Computed longitudinal speed of sound and shear modulus for crystals of space group P-3m1

In UPET, with PET-OMat-S, the longitudinal speed of sound and shear modulus were calculated for 7 crystals of space group P-3m1, and the table reports the results.

```
crystal      longitudinal speed of sound (km/s)  shear modulus (GPa)
MnNiP2                                      6.5                   76
Ta2MoC3                                     6.6                  169
TiNb3Al2Ru6                                 6.2                  102
ZrPdTe4                                     2.7                   14
Cr4WMo3N8                                   7.6                  185
LaCd2Ge2                                    3.5                   18
ZrW2N3                                      5.7                   81
```

- At 7.6 km/s, the longitudinal speed of sound of Cr4WMo3N8 is the highest in the set. That of ZrPdTe4, 2.7 km/s, is the lowest.
- The shear modulus and the longitudinal speed of sound tend to rise together: crystals with a higher shear modulus mostly show a higher longitudinal speed of sound.
- The tendency does not hold for TiNb3Al2Ru6 and MnNiP2. Of the two, TiNb3Al2Ru6 has the higher shear modulus (102 GPa against 76 GPa), while its longitudinal speed of sound is lower: 6.2 km/s against 6.5 km/s.